### Table of crystals that contain iodine with band gaps

We calculated the band gaps of 15 crystals that contain iodine. The method was LDA. The calculations ran in PySCF. Before these calculations, all structures were relaxed with r2SCAN. The mean atomic mass is not a result of the calculations. It follows from the formula.

| crystal | mean atomic mass (u) | band gap (eV) |
|---|---|---|
| TlI (CsCl type) | 166 | 1.51 |
| CsPbI3 (Pnma) | 144 | 2.33 |
| CsPbI3 (P4/mbm) | 144 | 1.32 |
| CsPbI3 (Cmcm) | 144 | 2.23 |
| Cs2PtI6 (Fm-3m) | 136 | 0.39 |
| CsI (CsCl type) | 130 | 3.36 |
| InI (Cmcm) | 121 | 1.24 |
| CsRbSnI5Br (Imm2) | 117 | 0.00 |
| K2AgSbI6 (Fm-3m) | 107 | 0.19 |
| K2SnI6 (P4/mnc) | 106 | 0.51 |
| K2SnI6 (Fm-3m) | 106 | 0.00 |
| Cs2HI (P4/mbm) | 98 | 2.03 |
| KSnI2Br (Amm2) | 98 | 0.55 |
| Cd2Bi2S4IBr (Cm) | 98 | 1.48 |
| KCaI3 (P4/mbm) | 92 | 3.35 |

The band gap does not tell us much about the mean atomic mass here. Take the 4 crystals that contain tin. Their band gaps average 0.27 eV. The remaining crystals average 1.77 eV.

Keep in mind that some of these crystals exist only on paper. The calculations do not show which of them can be made.